Listed here are 9 crystals of four elements together with their volume per atom, effective electron mass and minimum direct gap. The values come from PBE calculations run in VASP 6.6.1.

```
crystal	structure	volume per atom (Å³)	electron mass (mₑ)	minimum direct gap (eV)
LaYAl2O6	Imm2	10.806	0.8	4.181
Li4AlGa3O8	P-3m1	10.895	0.4	2.966
YScIn2O6	P-3m1	13.925	0.3	2.146
La2Zr3ZnO10	I-4m2	14.478	0.6	2.771
Zr3Sn2Pb5O15	R3m	14.777	0.7	2.648
NaLiNb2S6	R3	20.975	0.6	1.081
AlIn4AsP4	Imm2	25.758	0.1	0.565
YTlSeO	Pmm2	29.641	0.4	1.395
Cs2SnICl5	I4mm	37.196	0.6	1.687
```

Among these crystals, LaYAl2O6 has the largest minimum direct gap (4.181 eV) and AlIn4AsP4 the smallest (0.565 eV). Crystals with a larger minimum direct gap tend to have a smaller volume per atom.

The trend does not hold for Cs2SnICl5 and NaLiNb2S6. Although Cs2SnICl5 has a larger minimum direct gap (1.687 eV versus 1.081 eV), its volume per atom is larger, at 37.196 Å³ compared with 20.975 Å³. The mean minimum direct gap is 2.684 eV among the 6 crystals that contain oxygen and 1.111 eV among those that do not.